### Computed density and mean nearest-neighbour distance for crystals that contain silicon

In the chgnet package, with CHGNet 0.3.0+D3(BJ), the density and mean nearest-neighbour distance were calculated for 9 crystals that contain silicon, and the table reports the results. Unlike the other columns, the mean atomic mass comes from the formula rather than from the calculations.

```
crystal           mean atomic mass (u)  density (g/cm³)  mean nearest-neighbour distance (Å)
SiO2 (C2)                         20.0            1.948                                 1.62
Li2BeSiO4 (Pc)                    14.4            2.726                                 1.71
ZrHfSi2O8 (Pm)                    37.8            5.799                                 1.74
ZnSiN2 (R3m)                      30.4            4.805                                 1.79
K6Si2O7 (P2_1/c)                  26.9            2.617                                 2.06
Co2SiGe (P2_1)                    54.6            8.087                                 2.32
SiSeS (P3m1)                      46.4            4.003                                 2.35
RhSi (P2_13)                      65.5            8.516                                 2.44
TiPtSi (Pnma)                     90.3           10.397                                 2.46
```

At 10.397 g/cm³, the density of TiPtSi is the highest in the set. That of SiO2, 1.948 g/cm³, is the lowest. Crystals with a higher density mostly have a higher mean atomic mass as well.

Compare Li2BeSiO4 and SiO2. Although the density of Li2BeSiO4 is higher (2.726 g/cm³ against 1.948 g/cm³), its mean atomic mass (14.4 u) is lower than the 20.0 u of SiO2. Although its atoms are heavier, SiO2 is the less dense of the two because they take up more room, with a volume per atom of 17.07 Å³ against 8.75 Å³ for Li2BeSiO4.